Lattice parameter a and band gap across crystals of space group I-42m that contain tellurium

The numbers below are calculated, not measured. They give lattice parameter a and band gap for 12 crystals of space group I-42m that contain tellurium, from AM05 runs in SIESTA 5.4.2. Keep in mind that AM05 tends to give smaller band gaps than measurements do.

| crystal | a (Å) | band gap (eV) |
|---|---|---|
| GaIn3Te4 | 8.446 | 0.00 |
| Al3GaTe4 | 8.055 | 0.00 |
| NaAlCd2Te4 | 6.746 | 1.27 |
| LiAlCd2Te4 | 6.454 | 1.69 |
| Mg2GaAgTe4 | 6.406 | 1.22 |
| AlCd2AgTe4 | 6.406 | 0.98 |
| AlCd2AuTe4 | 6.360 | 0.49 |
| CdCu2PbTe4 | 6.322 | 0.00 |
| Cu2HgPbTe4 | 6.316 | 0.00 |
| CdCu2SnTe4 | 6.274 | 0.00 |
| AlCd2CuTe4 | 6.225 | 0.91 |
| TiCdCu2Te4 | 6.151 | 0.32 |

Of all these crystals, GaIn3Te4 has the largest lattice parameter a and TiCdCu2Te4 the smallest. The values are 8.446 Å and 6.151 Å. Sorting by lattice parameter a doesn't put the band gaps in any clear order.